# Films that contain silicon compared by density of states near the Fermi level and work function

Using GPAW and the WC method, we computed the density of states near the Fermi level and work function for 12 films that contain silicon, and the table gathers them in one place. Before these calculations, each structure was relaxed with another method, r2SCAN.

| crystal | crystal structure | film | DOS within 0.2 eV of the Fermi level (states/eV per atom) | work function (eV) |
|---|---|---|---|---|
| Ti2SiGe(010) | C2/m | 9.1 Å | 0.90 | 4.117 |
| W2MoSi6(100) | C2/m | 3.9 Å | 0.84 | 4.757 |
| TiIrSi2(001) | P2_1/m | 6.0 Å | 0.84 | 4.915 |
| ZrSi(001) | Pnma | 10.6 Å | 0.70 | 3.892 |
| WMoSi3Ge(010) | Amm2 | 6.8 Å | 0.68 | 4.375 |
| CaSi2(11-20) | R-3m | 7.6 Å | 0.60 | 3.538 |
| TiSi(010) | Cmmm | 4.1 Å | 0.58 | 3.681 |
| FeSi2(110) | fluorite | 3.8 Å | 0.50 | 4.741 |
| SrAlSi(11-20) | P-6m2 | 8.5 Å | 0.48 | 3.689 |
| PdPtSi2(010) | Pmc2_1 | 6.0 Å | 0.47 | 4.972 |
| BaMgSi(100) | P4/nmm | 11.5 Å | 0.30 | 2.933 |
| Si3C(11-20) | P3m1 | 10.1 Å | 0.14 | 4.603 |

Knowing the density of states near the Fermi level of a crystal here tells us little about its work function. The 3 crystals that contain titanium have a mean density of states near the Fermi level of 0.77 states/eV per atom, while the rest average 0.52 states/eV per atom.